The following 6 crystals of space group Pmmm that contain cobalt were calculated with LDA, using the unnamed code. For each crystal the table shows the net spin moment per atom and lattice parameter a.

| crystal | net moment per atom (μB) | a (Å) |
|---|---|---|
| Mn2FeCo | 1.532 | 2.70 |
| Mn2CoRu | 1.116 | 2.73 |
| FeCoNiPt | 1.334 | 3.55 |
| CoNiCuPt | 0.625 | 3.56 |
| Co4Ni3Cu | 1.033 | 3.40 |
| MnCoNiPt | 1.006 | 3.54 |

The net spin moment per atom and the lattice parameter a tend to move in opposite directions here: a larger net spin moment per atom usually comes with a smaller lattice parameter a. The trend does not hold for FeCoNiPt and Co4Ni3Cu. The net spin moment per atom is 1.334 μB for FeCoNiPt and 1.033 μB for Co4Ni3Cu, while the lattice parameter a is 3.55 Å and 3.40 Å respectively, so the lattice parameter a of FeCoNiPt is larger. Of the crystals in the table, 3 contain platinum. Their mean lattice parameter a is 3.55 Å, while the others average 2.94 Å. Of all the crystals listed, CoNiCuPt has the largest lattice parameter a, at 3.56 Å. The smallest value belongs to Mn2FeCo, at 2.70 Å.